Computed values: band gap and effective hole mass of crystals of four elements

In this example, VASP and LAK were used to calculate the band gap and effective hole mass for 6 crystals of four elements, and the results are collected in the table below. These calculations start from structures that had already been relaxed with PBEsol. Strictly speaking, the mean atomic mass is not a result of these calculations but a value that follows from the formula.

```
crystal     structure  band gap (eV)  mean atomic mass (u)  hole mass (mₑ)
CaMoSnO6         P312            2.5                 38.97            3.85
YGa2InO6        P-3m1            2.8                 43.92            2.07
Ca2TiSnO6      P4/mmm            2.5                 34.27            1.20
TiSnPb2O6        Pmm2            3.0                 67.70            0.63
HfTi2Pb3O9         Cm            2.8                 69.32            0.57
Zn4SnSe2S3        R3m            0.3                 63.44            0.46
```

Next, compare effective hole mass and mean atomic mass. In this table, a larger effective hole mass usually goes along with a lower mean atomic mass. Looking closely, CaMoSnO6 and Ca2TiSnO6 do not fit the pattern. The effective hole mass is 3.85 mₑ for CaMoSnO6 and 1.20 mₑ for Ca2TiSnO6, while the mean atomic mass is 38.97 u for CaMoSnO6 and 34.27 u for Ca2TiSnO6, so the mean atomic mass of CaMoSnO6 is higher. Looking down the column, CaMoSnO6 has the largest effective hole mass in the table (3.85 mₑ), while Zn4SnSe2S3 has the smallest (0.46 mₑ).